For 8 crystals of space group P2/m that contain selenium, the table lists band gaps. These are calculated values, obtained with LDA in GPAW. The structures had already been relaxed with r2SCAN before any of these calculations. Unlike the other values, the mean atomic mass does not depend on the calculations, only on the formula.

| crystal | mean atomic mass (u) | band gap (eV) |
|---|---|---|
| Ge2Sn4Te3Se3 | 103 | 0.000 |
| ZrHf3Se8 | 105 | 0.000 |
| Pb6Te5Se | 163 | 0.477 |
| Sn8SeS7 | 78 | 0.000 |
| Sn6Te5Se | 119 | 0.000 |
| Pb8SeS7 | 123 | 0.227 |
| Pb2TeSe | 155 | 0.328 |
| Pb8Se5S3 | 134 | 0.210 |

- Split the table into the 4 crystals that contain lead and the rest, and the mean band gap is 0.310 eV in the first group and 0.000 eV in the second.
- On the whole, crystals with a larger band gap also have a higher mean atomic mass, though not without exceptions.
- Pb8SeS7 goes against this: its band gap is larger than that of Pb8Se5S3 (0.227 eV against 0.210 eV), yet its mean atomic mass is lower (123 u against 134 u).